## Computed density of states near the Fermi level and Fermi velocity for crystals of two elements

This entry records the density of states near the Fermi level and Fermi velocity of 10 crystals of two elements. The values came from r2SCAN+D4 calculations run in VASP 6.6.1. The calculations started from structures already relaxed with r2SCAN+D3(BJ). The column for mean atomic mass came from the chemical formula alone, not from any calculation.

```
crystal    structure  mean atomic mass (u)  DOS within 0.2 eV of the Fermi level (states/eV per atom)  mean Fermi velocity (×10⁵ m/s)
GaSe       rock salt                  74.3                                                      0.399                           9.955
GaSe       NiAs type                  74.3                                                      0.270                           8.720
CuTe            Pmmn                  95.6                                                      0.326                           7.629
HgF         wurtzite                 109.8                                                      0.265                           7.231
HgF      zinc blende                 109.8                                                      0.388                           6.276
HgF        rock salt                 109.8                                                      0.429                           5.867
CuSe     zinc blende                  71.3                                                      0.775                           5.483
CuSe        wurtzite                  71.3                                                      0.715                           5.005
CuSe          P4/nmm                  71.3                                                      0.667                           4.592
CuO2            R-3m                  31.8                                                      0.891                           2.262
```

A higher Fermi velocity tended to go with a lower density of states near the Fermi level in this table. One case ran the other way: GaSe (rock salt), with the higher Fermi velocity (9.955 ×10⁵ m/s against 7.231 ×10⁵ m/s for HgF (wurtzite)), had a density of states near the Fermi level of 0.399 states/eV per atom, higher than the 0.265 states/eV per atom of HgF (wurtzite).